### Table of maximum gap near the Fermi level and distance to the site's neighbours: indium-doped crystals

Calculations with HSE06 in the unnamed code give the maximum gap near the Fermi level and distance to the site's neighbours of the 11 indium-doped crystals collected in the table.

```json
[
  {"crystal": "BaSi2", "crystal structure": "P4_332", "defect": "In-doped, cell of 24 atoms", "max. gap near the Fermi level (eV)": 0.2, "mean distance to neighbours (Å)": 2.64},
  {"crystal": "CdGeAs2", "crystal structure": "I-42d", "defect": "In-doped, cell of 40 atoms", "max. gap near the Fermi level (eV)": 0.3, "mean distance to neighbours (Å)": 2.67},
  {"crystal": "MgAg2SnTe4", "crystal structure": "I-42m", "defect": "In-doped, cell of 40 atoms", "max. gap near the Fermi level (eV)": 0.6, "mean distance to neighbours (Å)": 2.84},
  {"crystal": "NbBr2O", "crystal structure": "–", "defect": "In-doped, sheet, cell of 32 atoms", "max. gap near the Fermi level (eV)": 1.1, "mean distance to neighbours (Å)": 2.09},
  {"crystal": "Bi2SeO2", "crystal structure": "I4/mmm", "defect": "In-doped, cell of 25 atoms", "max. gap near the Fermi level (eV)": 1.4, "mean distance to neighbours (Å)": 2.27},
  {"crystal": "MgSe", "crystal structure": "rock salt", "defect": "In-doped, cell of 54 atoms", "max. gap near the Fermi level (eV)": 1.8, "mean distance to neighbours (Å)": 2.81},
  {"crystal": "CdP2", "crystal structure": "Pna2_1", "defect": "In-doped, cell of 24 atoms", "max. gap near the Fermi level (eV)": 1.9, "mean distance to neighbours (Å)": 2.62},
  {"crystal": "Ta2O5", "crystal structure": "C2/c", "defect": "In-doped, cell of 28 atoms", "max. gap near the Fermi level (eV)": 2.0, "mean distance to neighbours (Å)": 2.12},
  {"crystal": "ScVO4", "crystal structure": "I4_1/a", "defect": "In-doped, cell of 24 atoms", "max. gap near the Fermi level (eV)": 2.3, "mean distance to neighbours (Å)": 2.08},
  {"crystal": "Mg3BN3", "crystal structure": "P6_3/mmc", "defect": "In-doped, cell of 56 atoms", "max. gap near the Fermi level (eV)": 2.4, "mean distance to neighbours (Å)": 1.91},
  {"crystal": "LiTaO3", "crystal structure": "R3c", "defect": "In-doped, cell of 40 atoms", "max. gap near the Fermi level (eV)": 3.3, "mean distance to neighbours (Å)": 2.11}
]
```

No crystal in the table exceeds In-doped LiTaO3 in maximum gap near the Fermi level, which reaches 3.3 eV there, and none falls below In-doped BaSi2, at 0.2 eV. There is a tendency for distance to the site's neighbours and maximum gap near the Fermi level to run in opposite directions: a larger distance to the site's neighbours generally comes with a smaller maximum gap near the Fermi level.

The tendency has exceptions. One is In-doped CdP2, which has a larger distance to the site's neighbours than In-doped NbBr2O (2.62 Å against 2.09 Å) but a maximum gap near the Fermi level of 1.9 eV, larger than the 1.1 eV of In-doped NbBr2O. A similar distance to the site's neighbours does not mean a similar maximum gap near the Fermi level. For In-doped Ta2O5 the values are 2.12 Å and 2.0 eV, for In-doped LiTaO3 they are 2.11 Å and 3.3 eV.